The table lists the band gap and mean nearest-neighbour distance of 16 crystals that contain rubidium, calculated with PBEsol in GPAW. The mean atomic mass is not a result of the calculations but follows from the formula.

```
crystal              mean atomic mass (u)  band gap (eV)  mean nearest-neighbour distance (Å)
RbK5I6 (C2/m)                          87            3.9                               3.4864
Cs2RbAgF6 (Fm-3m)                      57            0.0                               2.3790
RbO (rock salt)                        51            0.0                               2.7940
RbInH4 (I-4m2)                         34            3.2                               1.9610
Rb2ScAgCl6 (P4/mmm)                    54            1.7                               2.6926
Rb4HfSe4 (P-43m)                       93            2.5                               2.9327
Rb2AuSbI6 (P4/mmm)                    125            0.0                               3.1229
RbTiPBr2 (P-6m2)                       65            0.0                               2.6482
RbOs2O6 (Fd-3m)                        62            0.0                               2.0350
Rb2BrCl (P4/mmm)                       72            4.3                               3.4533
CsRbZrF6 (P3m1)                        47            7.1                               2.2254
RbSrFe4As4 (C2/m)                      70            0.0                               2.4945
RbAlO2 (Fd-3m)                         36            3.3                               2.1482
CsRbHfI6 (F-43m)                      129            2.0                               3.1035
Rb2GaAuF6 (Fm-3m)                      55            0.5                               2.2117
Rb2Pd3S4 (Fmmm)                        69            1.1                               2.6000
```

A larger mean nearest-neighbour distance mostly goes with a higher mean atomic mass in this table. RbO and RbOs2O6 are one exception to this tendency: RbO has the larger mean nearest-neighbour distance (2.7940 Å against 2.0350 Å), yet its mean atomic mass is lower (51 u against 62 u). RbK5I6 and CsRbHfI6 also depart from the tendency. Although RbK5I6 has the larger mean nearest-neighbour distance of the two (3.4864 Å against 3.1035 Å), its mean atomic mass of 87 u is lower than the 129 u found for CsRbHfI6. The values of mean nearest-neighbour distance span from 3.4864 Å for RbK5I6 down to 1.9610 Å for RbInH4.

Measured band gaps are usually larger than those calculated with PBEsol.